## Density and volume per atom of crystals that contain magnesium

In this section we compare 12 crystals that contain magnesium. With LDA in VASP 6.6.1, we calculate their density and volume per atom, which the table lists. The formula of each crystal fixes its mean atomic mass, so this column is not a result of the calculations.

| crystal | structure | mean atomic mass (u) | density (g/cm³) | volume per atom (Å³) |
|---|---|---|---|---|
| MgH2 | rutile | 9 | 1.51 | 9.64 |
| MgH2 | P6/mmm | 9 | 1.89 | 7.71 |
| Li3Mg | Pmm2 | 11 | 0.99 | 18.83 |
| Li3Mg | Cu3Au type | 11 | 1.00 | 18.81 |
| LiMg | Cmmm | 16 | 1.32 | 19.59 |
| Mg2NCl | R-3m | 25 | 3.07 | 13.26 |
| CaMg | R-3m | 32 | 1.79 | 29.91 |
| Mg2Zn | P6_3/mmc | 38 | 3.43 | 18.41 |
| Sr2MgAl3 | P6_3/mmc | 47 | 3.29 | 23.61 |
| SrMg | rock salt | 56 | 2.37 | 39.27 |
| SrMg | zinc blende | 56 | 1.69 | 55.14 |
| La5Mg | P-62m | 120 | 6.50 | 30.60 |

The mean atomic mass and the volume per atom mostly rise together: a higher mean atomic mass usually comes with a larger volume per atom. Mg2Zn does not follow this trend. Its mean atomic mass is higher than that of LiMg (38 u against 16 u), but its volume per atom is smaller (18.41 Å³ against 19.59 Å³).

SrMg (zinc blende) has the largest volume per atom in the table (55.14 Å³), and MgH2 (P6/mmm) has the smallest volume per atom (7.71 Å³). The mean volume per atom is 39.34 Å³ for the 3 crystals that contain strontium, compared with 18.53 Å³ for the rest of the table.